# Table of ionisation energy, surface energy, mean nearest-neighbour distance and band gap for films with (110) faces

Listed here are 11 films with (110) faces and their ionisation energy, surface energy, mean nearest-neighbour distance and band gap, each value calculated by VASP with LDA.

```
crystal        crystal structure    film  ionisation energy (eV)  surface energy (J/m²)  mean nearest-neighbour distance (Å)  band gap (eV)
InAs(110)            zinc blende   8.5 Å                     5.1                   0.63                                 2.60            0.8
PbSe(110)              rock salt   8.7 Å                     4.8                   0.45                                 2.83            0.9
CdTe(110)            zinc blende  13.6 Å                     5.4                   0.35                                 2.75            1.2
BeSe(110)            zinc blende   5.4 Å                     6.2                   0.77                                 2.15            1.6
Mg3ZnS4(110)              P4/mmm   5.1 Å                     5.7                   0.48                                 2.46            2.0
SrO(110)               rock salt   7.2 Å                     3.5                   1.32                                 2.35            2.0
CaTe(110)              rock salt   4.5 Å                     4.9                   0.65                                 2.96            2.1
SiO2(110)                 C222_1  12.9 Å                     7.1                   1.84                                 1.59            2.2
MgO(110)             zinc blende   8.0 Å                     5.7                   1.60                                 1.91            2.8
Si2N2O(110)               Cmc2_1   9.3 Å                     6.9                   2.11                                 1.65            3.6
Sc2Si2O7(110)               C2/m  10.1 Å                     7.5                   1.16                                 1.70            4.3
```

Sc2Si2O7(110) has the highest ionisation energy at 7.5 eV. SrO(110) has the lowest ionisation energy at 3.5 eV. Crystals with a larger mean nearest-neighbour distance mostly have a lower ionisation energy, with some exceptions. One exception: the mean nearest-neighbour distance of CdTe(110) is larger than that of SrO(110), 2.75 Å against 2.35 Å, yet its ionisation energy, 5.4 eV, is higher than 3.5 eV.